### Calculated ionisation energy, minimum direct gap, surface energy and electron affinity for films with (100) faces that contain chlorine

Using VASP 6.6.1 at the PBE level, we computed the ionisation energy, minimum direct gap, surface energy and electron affinity of 15 films with (100) faces that contain chlorine. The table collects these results.

| crystal | crystal structure | film | ionisation energy (eV) | minimum direct gap (eV) | surface energy (J/m²) | electron affinity (eV) |
|---|---|---|---|---|---|---|
| Tl2Ag2AsCl(100) | Pmn2_1 | 4.6 Å | 4.6 | 1.282 | 0.142 | 3.33 |
| K4NaCl5(100) | C2/m | 12.8 Å | 4.8 | 3.722 | 0.333 | 1.10 |
| Na4AgCl5(100) | Immm | 6.0 Å | 5.0 | 1.623 | 0.327 | 3.49 |
| Ag3BrCl2(100) | Immm | 6.0 Å | 5.5 | 0.801 | 0.294 | 4.81 |
| Na5Br4Cl(100) | I4/mmm | 6.3 Å | 5.7 | 3.321 | 0.281 | 2.37 |
| Na5I2Cl3(100) | C2/m | 6.1 Å | 5.7 | 3.134 | 0.335 | 2.59 |
| CuBiSCl2(100) | Cmcm | 6.0 Å | 5.9 | 1.369 | 0.245 | 4.49 |
| Li3AgBrCl3(100) | I4mm | 10.3 Å | 5.9 | 3.338 | 0.117 | 3.20 |
| Cs2CdCl4(100) | I4/mmm | 13.4 Å | 6.0 | 3.260 | 0.145 | 3.05 |
| YClO(100) | P4/nmm | 7.8 Å | 6.2 | 4.726 | 0.630 | 1.77 |
| PbSbClO2(100) | Cmcm | 5.7 Å | 6.2 | 1.964 | 0.383 | 4.27 |
| CsClO3(100) | Pmn2_1 | 6.6 Å | 6.3 | 5.347 | 0.117 | 1.13 |
| InAuAsCl(100) | Pmn2_1 | 6.1 Å | 6.4 | 0.916 | -0.091 | 5.74 |
| Na3Ag2Cl5(100) | C2/m | 11.5 Å | 6.8 | 2.352 | 0.378 | 4.42 |
| Cs2SnCl6(100) | Fm-3m | 11.4 Å | 7.1 | 2.665 | 0.083 | 4.47 |

The minimum direct gap ranges from 0.801 eV for Ag3BrCl2(100) to 5.347 eV for CsClO3(100). Crystals with a larger minimum direct gap mostly have a smaller electron affinity, although this is a tendency rather than a strict rule. Compare Cs2SnCl6(100) with Tl2Ag2AsCl(100). Although Cs2SnCl6(100) has the larger minimum direct gap of the two (2.665 eV against 1.282 eV), its electron affinity of 4.47 eV is larger than the 3.33 eV of Tl2Ag2AsCl(100). If we take only the 3 crystals that contain oxygen, we find a mean minimum direct gap of 4.012 eV, compared with 2.315 eV for all others.